**Band gaps of crystals of space group I-4m2**

We use VASP 6.6.1 with G0W0@PBE to calculate the band gaps of 12 crystals of space group I-4m2. The table shows the results. Before these calculations, we relax the crystal structures with r2SCAN. The mean atomic mass does not come from the calculations. It follows directly from the chemical formula.

| crystal | mean atomic mass (u) | band gap (eV) |
|---|---|---|
| ZrGeO4 | 37.98 | 4.83 |
| MgScSe2I | 70.82 | 3.17 |
| MgZn2O3 | 33.84 | 2.98 |
| CaZn2O3 | 36.47 | 2.78 |
| AlIn2P3 | 58.26 | 1.95 |
| Ga2InP3 | 57.86 | 1.91 |
| B3AsP2 | 28.22 | 1.80 |
| Al3SbAs2 | 58.76 | 1.78 |
| LiLaV2O7 | 32.70 | 1.69 |
| YSc2InN4 | 43.71 | 1.57 |
| Zn2CdO3 | 48.53 | 0.90 |
| Si5Sn | 43.19 | 0.77 |

In this table, the mean atomic mass and the band gap show no clear relation. Of all the crystals here, ZrGeO4 shows the largest band gap, at 4.83 eV, while Si5Sn shows the smallest band gap, at 0.77 eV.